Calculated effective hole mass, electronic permittivity and volume per atom of crystals that contain hafnium

For 13 crystals that contain hafnium we tabulate the effective hole mass, electronic permittivity and volume per atom. These are computed results, obtained with r2SCAN using the unnamed plane-wave code. The column of mean atomic masses needs no calculation, since it comes straight from the formula.

| crystal | hole mass (mₑ) | electronic relative permittivity | volume per atom (Å³) | mean atomic mass (u) |
|---|---|---|---|---|
| HfPtSi (half-Heusler) | 0.40 | 14.0 | 18.656 | 134 |
| MgHfSe3 (R-3) | 0.42 | 8.0 | 23.960 | 88 |
| HfSnO4 (Pmma) | 4.02 | 2.8 | 20.318 | 60 |
| La2MgHfO6 (R-3) | 1.10 | 4.4 | 13.070 | 58 |
| Sr2HfSnO6 (Fm-3m) | 1.21 | 3.9 | 13.659 | 57 |
| HfSiS4 (I4_1/amd) | 0.97 | 7.5 | 20.869 | 56 |
| HfSn3O8 (P-42m) | 1.31 | 4.7 | 11.323 | 55 |
| HfGeO4 (C2/m) | 2.32 | 3.7 | 12.796 | 53 |
| HfGe3O8 (P-42m) | 1.75 | 4.5 | 10.098 | 44 |
| HfTiGe2O8 (Immm) | 1.74 | 4.8 | 10.431 | 42 |
| HfTi3O8 (Amm2) | 1.51 | 5.4 | 11.075 | 38 |
| HfTi3O8 (P-42m) | 1.58 | 6.4 | 10.108 | 38 |
| HfSi5N8 (R-3m) | 0.62 | 5.7 | 9.165 | 31 |

There is a tendency, rather than a strict rule, for a larger effective hole mass to accompany a lower electronic permittivity. One case running against this is HfTiGe2O8, whose effective hole mass (1.74 mₑ) exceeds that of Sr2HfSnO6 (1.21 mₑ) while its electronic permittivity (4.8) is higher than that of Sr2HfSnO6 (3.9).